### Calculated net spin moments per atom of crystals of four elements

This entry gives the calculated net spin moments per atom for 7 crystals of four elements, obtained with MS2 in GPAW 26.7.0. The crystal structures come from an earlier relaxation with a different method, PBE. The mean atomic mass listed here derives from the formula and needs no calculation.

<table>
<tr><th>crystal</th><th>structure</th><th>net moment per atom (μB)</th><th>mean atomic mass (u)</th></tr>
<tr><td>ZrMn2SnO6</td><td>R3</td><td>1.00</td><td>42</td></tr>
<tr><td>NaLaRu2O6</td><td>P4/mmm</td><td>0.36</td><td>46</td></tr>
<tr><td>Mn2NiSnO6</td><td>R3</td><td>0.60</td><td>38</td></tr>
<tr><td>KLaRu2O6</td><td>P4/mmm</td><td>0.33</td><td>48</td></tr>
<tr><td>Ti3Co3Si2Ge</td><td>P-6</td><td>0.11</td><td>50</td></tr>
<tr><td>Ti4CoNiCu2</td><td>P4mm</td><td>0.17</td><td>55</td></tr>
<tr><td>Ti2CrCN2</td><td>P-3m1</td><td>0.43</td><td>31</td></tr>
</table>

Crystals with a higher mean atomic mass tend to have a smaller net spin moment per atom, though not in every case. One exception involves ZrMn2SnO6 and Ti2CrCN2. The mean atomic mass of ZrMn2SnO6 (42 u) exceeds that of Ti2CrCN2 (31 u), while its net spin moment per atom (1.00 μB) is larger than that of Ti2CrCN2 (0.43 μB).

At 1.00 μB, the net spin moment per atom of ZrMn2SnO6 is the largest in the table. The smallest net spin moment per atom belongs to Ti3Co3Si2Ge, with 0.11 μB. Averaged over the 4 crystals that contain oxygen, the net spin moment per atom is 0.57 μB. The remaining crystals average 0.24 μB.